Calculated density and volume per atom for crystals that contain potassium

I ran PBE calculations in VASP for 7 crystals that contain potassium. The table gives their density and volume per atom. The mean atomic mass column comes straight from the formula, not from any calculation.

| crystal | structure | density (g/cm³) | volume per atom (Å³) | mean atomic mass (u) |
|---|---|---|---|---|
| KTaS3 | P4/mbm | 4.624 | 22.71 | 63.25 |
| KAl2 | rutile | 1.161 | 44.37 | 31.02 |
| K3Os | Cu3Au type | 3.619 | 35.28 | 76.88 |
| KAs2 | Pnnm | 3.306 | 31.63 | 62.98 |
| K3Br | Cu3Au type | 1.573 | 52.05 | 49.30 |
| KI2 | rutile | 2.747 | 59.02 | 97.63 |
| KPrBr4 | P1 | 3.956 | 34.95 | 83.27 |

Volume per atom and density mostly move in opposite directions. Where the volume per atom is larger, the density is usually lower. Against this, KI2 has a larger volume per atom than KAl2 (59.02 Å³ against 44.37 Å³). Its density, 2.747 g/cm³, is higher than that of KAl2, 1.161 g/cm³. The higher density of KI2 comes from the weight of its atoms. Their average mass is 97.63 u, compared with 31.02 u for KAl2. This holds even though KI2 has the larger volume per atom. Density is mean atomic mass divided by volume per atom, and here the mass ratio is larger than the volume ratio. The volume per atom of KI2 is the largest here, 59.02 Å³. The volume per atom of KTaS3 is the smallest, 22.71 Å³.